# Calculated ionisation energy, electron affinity and surface energy of films with (010) faces

The following table contains ionisation energy, electron affinity and surface energy for 6 films with (010) faces. The values were calculated with VASP at the LDA level.

| crystal | crystal structure | film | ionisation energy (eV) | electron affinity (eV) | surface energy (J/m²) |
|---|---|---|---|---|---|
| CeRhAs(010) | Pnma | 8.6 Å | 4.01 | 3.91 | 1.542 |
| Bi3SbTe5Se(010) | Cm | 8.6 Å | 4.80 | 4.50 | 0.511 |
| GaIn2AsP2(010) | Imm2 | 12.2 Å | 5.13 | 4.25 | 0.812 |
| Al3Sb2As(010) | Imm2 | 6.3 Å | 5.32 | 5.23 | 0.771 |
| Ga3AlAs4(010) | Cm | 4.0 Å | 5.76 | 4.02 | 0.654 |
| ZrHfO4(010) | Pc | 10.0 Å | 7.40 | 3.95 | 2.150 |

Among the crystals listed, ZrHfO4(010) has the highest surface energy, at 2.150 J/m², and Bi3SbTe5Se(010) the lowest, at 0.511 J/m². Crystals with a larger electron affinity tend to have a lower surface energy. This tendency is not followed by GaIn2AsP2(010) and Ga3AlAs4(010). Although GaIn2AsP2(010) has the larger electron affinity (4.25 eV against 4.02 eV), its surface energy is higher (0.812 J/m² against 0.654 J/m²).